## Crystals that contain mercury and their computed band gaps

For 10 crystals that contain mercury I ran HSE06 calculations in the unnamed plane-wave code. The table shows the resulting band gaps. All geometries had been relaxed with r2SCAN before I ran these calculations. The mean atomic mass column comes straight from the chemical formula, not from the calculations.

| crystal | structure | band gap (eV) | mean atomic mass (u) |
|---|---|---|---|
| HgSO4 | Pmn2_1 | 3.2 | 49.4 |
| Cd3HgS4 | P3m1 | 1.5 | 83.3 |
| Mg2Cd2HgTe5 | R3m | 1.3 | 111.2 |
| HgGeS | P3m1 | 1.3 | 101.8 |
| Cd3HgTe4 | P3m1 | 1.0 | 131.0 |
| Cd3HgSe4 | P3m1 | 0.9 | 106.7 |
| AlAgHg2Te4 | I-42m | 0.9 | 130.8 |
| Hg3TeS2 | P3m1 | 0.0 | 132.2 |
| Hg6TeSe3S2 | P3m1 | 0.0 | 136.0 |
| HgTe4S | Pmmn | 0.0 | 123.8 |

In general, the mean atomic mass goes down as the band gap goes up. Where the band gap is larger, the mean atomic mass tends to be lower. One case that doesn't fit is Cd3HgTe4 compared with HgTe4S. The band gap of Cd3HgTe4 is 1.0 eV and that of HgTe4S is 0.0 eV, but the mean atomic mass of Cd3HgTe4 (131.0 u) is higher than the 123.8 u of HgTe4S. Along Cd3HgS4 1.5 eV, Cd3HgSe4 0.9 eV, Cd3HgTe4 1.0 eV there is no steady trend in the band gap, even though only one element moves down the group.